The table lists the effective electron mass and band gap of 9 crystals that contain tin, calculated with RPBE in SIESTA. Structural relaxation had been carried out beforehand with PBEsol, and those structures were used without change. Band gaps calculated with RPBE are usually smaller than measured ones.

| crystal | electron mass (mₑ) | band gap (eV) |
|---|---|---|
| Si2Ge3Sn (I-4m2) | 0.151 | 0.4 |
| CdSnO3 (R-3) | 0.178 | 1.3 |
| MgSnO3 (R-3) | 0.298 | 2.9 |
| Sn3CO8 (C2) | 0.335 | 1.1 |
| Sr2HfSnO6 (P4/mmm) | 0.356 | 3.6 |
| HfSnPb2O6 (P4mm) | 0.382 | 2.4 |
| ZrHf2SnO8 (Pmm2) | 0.461 | 2.6 |
| Ba2TiSnO6 (Fm-3m) | 0.470 | 2.9 |
| Si3SnO8 (P3) | 1.047 | 3.6 |

In most cases, a larger band gap was accompanied by a larger effective electron mass. Compared with HfSnPb2O6, MgSnO3 had a larger band gap (2.9 eV against 2.4 eV) but a smaller effective electron mass (0.298 mₑ against 0.382 mₑ), contrary to the trend.